The data cover 9 crystals of space group P4/mmm that contain nickel. For each one the table gives the density, Young's modulus, elastic constant C33 and minimum optical phonon frequency. We calculated them with EAM, using LAMMPS.

```
crystal    density (g/cm³)  Young's modulus (GPa)  C33 (GPa)  min. optical phonon at Γ (cm⁻¹)
NiAg                 9.508                    102        147                              148
Fe5Co2Ni3            8.379                    129        169                               62
Fe3Co4Ni5            8.633                    163        195                              105
Fe4Co3Ni             8.347                    164        199                               78
Co5NiCu2             8.848                    172        204                               73
Fe8Co7Ni             8.363                    174        210                               56
Ni6PdPt             11.584                    182        240                              106
CoNi6Pd              9.352                    185        216                              128
FeNi6Pt             11.192                    189        219                              117
```

The highest elastic constant C33 belongs to Ni6PdPt (240 GPa). The lowest elastic constant C33 belongs to NiAg (147 GPa). As a rule of thumb, a higher elastic constant C33 comes with a higher Young's modulus in this table. Some crystals do not follow it. One exception is Ni6PdPt. It has a higher elastic constant C33 than CoNi6Pd (240 GPa against 216 GPa), but its Young's modulus is lower (182 GPa against 185 GPa).